This page collects the band gap, effective hole mass and effective electron mass of 12 crystals of three elements, as calculated with LMBJ in VASP 6.6.1. Structures were not relaxed in these runs but taken from a prior relaxation with r2SCAN.

```
crystal      structure  band gap (eV)  hole mass (mₑ)  electron mass (mₑ)
ZnBeTe2         Pmc2_1           2.41           0.422               0.351
SrCa2O3           Immm           4.89           1.624               0.796
NbRhSi    half-Heusler           0.49           0.391               0.181
B2CS             I-42d           2.38           0.388               0.379
SrZn2O3           Immm           3.17           1.308               0.395
SrCd2O3           Immm           1.76           1.329               0.344
ZnCd3Te4          P3m1           1.77           0.372               0.153
CdGeAs2          I-42d           0.51           0.106               0.047
Al3Sb2As          Imm2           1.60           0.256               0.304
GaAlSb2         Pmn2_1           1.02           0.193               0.170
Zr3HfO8           R-3m           4.72           0.769               1.302
AlGaTe2         I4/mcm           0.60           0.414               0.527
```

A larger effective electron mass tends to go with a larger effective hole mass, although not in every case. One exception is AlGaTe2 against SrCd2O3: AlGaTe2 has the larger effective electron mass (0.527 mₑ against 0.344 mₑ), yet its effective hole mass is smaller, at 0.414 mₑ compared with 1.329 mₑ. Of the crystals in the table, 3 contain strontium. Their mean effective hole mass is 1.420 mₑ, while that of the others is 0.368 mₑ.